The following table holds 8 bromine-doped crystals together with their distance to the site's neighbours, maximum gap near the Fermi level and change in volume per atom, all calculated by me with r2SCAN in VASP.

```
crystal,crystal structure,defect,mean distance to neighbours (Å),max. gap near the Fermi level (eV),change in volume (%)
ZnO,zinc blende,"Br-doped, cell of 32 atoms",2.4963,1.09,5.2
Ba5Ta4O15,P-3m1,"Br-doped, cell of 24 atoms",2.5640,3.16,7.4
ZnAlAsSe,R3m,"Br-doped, cell of 28 atoms",2.7400,1.95,1.0
CdZnS2,P3m1,"Br-doped, cell of 36 atoms",2.7952,1.80,3.1
TiSn3S8,R-3m,"Br-doped, cell of 24 atoms",2.8535,0.98,2.0
CaCl2,fluorite,"Br-doped, cell of 48 atoms",2.9949,5.30,0.7
TlCl,Cmcm,"Br-doped, cell of 24 atoms",3.2561,2.78,1.0
PbTe,rock salt,"Br-doped, cell of 32 atoms",3.3406,0.74,0.2
```

Crystals with a larger distance to the site's neighbours mostly have a smaller change in volume per atom. One counterexample is Br-doped TiSn3S8 compared with Br-doped ZnAlAsSe. Its distance to the site's neighbours is larger (2.8535 Å versus 2.7400 Å), while its change in volume per atom is larger (2.0 % versus 1.0 %). In this table Br-doped Ba5Ta4O15 has the largest change in volume per atom, 7.4 %, and Br-doped PbTe the smallest, 0.2 %.